For 10 crystals of space group R3m that contain phosphorus, the volume per atom and minimum direct gap were calculated with PBE, using VASP 6.6.1. The results are given in the table below. Unlike the other columns, the mean atomic mass is not calculated but taken from the formula.

```
crystal    volume per atom (Å³)  minimum direct gap (eV)  mean atomic mass (u)
SnPbP2                   32.940                    0.822                    97
BaYbPCl                  30.309                    1.380                    94
HfZnP2                   23.005                    1.525                    76
Y2CdP2Br2                30.011                    0.524                    73
GaIn3P4                  25.052                    0.384                    67
Ga3InP4                  22.213                    0.875                    56
Cu4SnP10                 18.559                    0.864                    46
Ga3BP4                   18.527                    0.696                    43
Li2ZnCdP2                17.538                    0.885                    42
B4SbAsP2                 13.901                    1.640                    38
```

As a general tendency, the mean atomic mass is higher where the volume per atom is larger. One exception concerns Y2CdP2Br2 and HfZnP2. The volume per atom is larger for Y2CdP2Br2 (30.011 Å³) than for HfZnP2 (23.005 Å³), while the mean atomic mass of Y2CdP2Br2, at 73 u, is lower than that of HfZnP2, at 76 u. Among these crystals, the volume per atom of SnPbP2 is the largest, at 32.940 Å³. That of B4SbAsP2 is the smallest, at 13.901 Å³.